**Calculated band gaps for crystals that contain potassium**

Here we have 10 crystals that contain potassium, and the table gives their band gaps as we calculate them with PBEsol in Elk. We don't relax the structures in these runs. That step uses r2SCAN, a different method, and happens first. The mean atomic mass in the table doesn't come from the calculations. We get it straight from the formula.

\begin{tabular}{lrrr}
\hline
crystal & structure & band gap (eV) & mean atomic mass (u) \\
\hline
KAu5 & P6/mmm & 0.0 & 170.7 \\
K2Sn2Se5 & C2/c & 0.9 & 78.9 \\
K3AuO & Pm-3m & 0.5 & 66.1 \\
KSnP & P6\_3/mmc & 0.0 & 62.9 \\
KAgCl2 & P-3m1 & 2.5 & 54.5 \\
KLiTa2O6 & Fm-3m & 2.2 & 50.4 \\
K2SnCl6 & Fm-3m & 2.4 & 45.5 \\
KZnP & P6\_3/mmc & 0.9 & 45.2 \\
K2NaAsCl6 & Fm-3m & 3.0 & 38.9 \\
K2PdH4 & I4/mmm & 2.6 & 26.9 \\
\hline
\end{tabular}

With 45.5 u for K2SnCl6 and 45.2 u for KZnP, the mean atomic mass barely differs, yet we get 2.4 eV and 0.9 eV for the band gap. When the mean atomic mass goes up, the band gap mostly goes down. Compare KAgCl2 with KZnP. With 54.5 u against 45.2 u, KAgCl2 has the higher mean atomic mass, yet its band gap of 2.5 eV comes out larger than the 0.9 eV we find for KZnP. Another pair that doesn't fit is K2Sn2Se5 and KSnP. If you put their numbers side by side, the mean atomic mass is 78.9 u for K2Sn2Se5 and 62.9 u for KSnP, so K2Sn2Se5 has the higher mean atomic mass. The band gap, though, is 0.9 eV for K2Sn2Se5 and 0.0 eV for KSnP, which makes it larger for K2Sn2Se5. Group the 3 crystals that contain chlorine together, and their mean band gap comes to 2.6 eV. The rest come to 1.0 eV.